### Computed values of elastic constant C33 and elastic constant C12: crystals of four elements

The table lists elastic constant C33 and elastic constant C12 for 14 crystals of four elements, calculated with SevenNet-0 in SevenNet. Unlike the other quantities, the mean atomic mass requires no calculation beyond the formula.

| crystal | C33 (GPa) | C12 (GPa) | mean atomic mass (u) |
|---|---|---|---|
| TiMo2CN2 (P-6m2) | 665.1 | 211.27 | 46.63 |
| AlGaB2N4 (P3m1) | 593.6 | 196.04 | 21.79 |
| Sc2Al3In2N7 (R3m) | 392.4 | 148.93 | 35.61 |
| ZrNbSi2O8 (I-4m2) | 385.3 | 69.64 | 30.69 |
| ScGaAu2O4 (P-3m1) | 371.3 | 94.96 | 71.58 |
| ZrHf2TiN4 (R3m) | 344.5 | 203.16 | 69.01 |
| FeNi3Pd3Pt (P-4m2) | 222.4 | 206.99 | 93.28 |
| MgHf2ZnO6 (R3) | 208.9 | 135.15 | 54.27 |
| MgZnNF (P-6m2) | 150.5 | 122.44 | 30.67 |
| In2BAs2P (I-4m2) | 101.1 | 35.77 | 70.21 |
| AlGa4SbAs4 (R3m) | 93.1 | 38.02 | 72.73 |
| Al2GaSb2As (P3m1) | 87.7 | 35.97 | 73.69 |
| Na2LiFeF6 (P-3m1) | 85.4 | -3.96 | 22.28 |
| AlGaIn2Se6 (R3) | 68.5 | 73.11 | 80.02 |

- Na2LiFeF6 has the lowest elastic constant C12 in the table, at -3.96 GPa. The highest elastic constant C12, 211.27 GPa, is found for TiMo2CN2.
- Where the elastic constant C12 is higher, the elastic constant C33 is mostly higher as well.
- Against the trend, MgHf2ZnO6, although its elastic constant C12 (135.15 GPa) is higher than that of ZrNbSi2O8 (69.64 GPa), has an elastic constant C33 of 208.9 GPa, which is lower than the 385.3 GPa of ZrNbSi2O8.
- Likewise, AlGaIn2Se6 has a higher elastic constant C12 than In2BAs2P (73.11 GPa and 35.77 GPa), but a lower elastic constant C33 (68.5 GPa and 101.1 GPa).